Shear modulus and elastic constant C33 across crystals of space group R3, calculated values

The shear modulus and elastic constant C33 of 9 crystals of space group R3 are tabulated below. I obtained them from calculations with PBEsol, carried out in the unnamed code.

| crystal | shear modulus (GPa) | C33 (GPa) |
|---|---|---|
| Co3IrSi4 | 106.62 | 424.7 |
| ScAlGa2O6 | 94.62 | 315.1 |
| MgCdGeSnO6 | 87.23 | 262.1 |
| AlInO3 | 86.00 | 246.2 |
| LaSc2GaO6 | 70.14 | 223.5 |
| Na2TaNbO6 | 66.04 | 218.2 |
| AlGa4InP6 | 46.24 | 173.9 |
| NaLiNb2O6 | 38.52 | 100.2 |
| Mg2SiGeSe6 | 26.70 | 97.6 |

The order by elastic constant C33 matches the order by shear modulus without a single exception. Co3IrSi4 has the highest elastic constant C33 in the table, at 424.7 GPa, and Mg2SiGeSe6 the lowest elastic constant C33, at 97.6 GPa.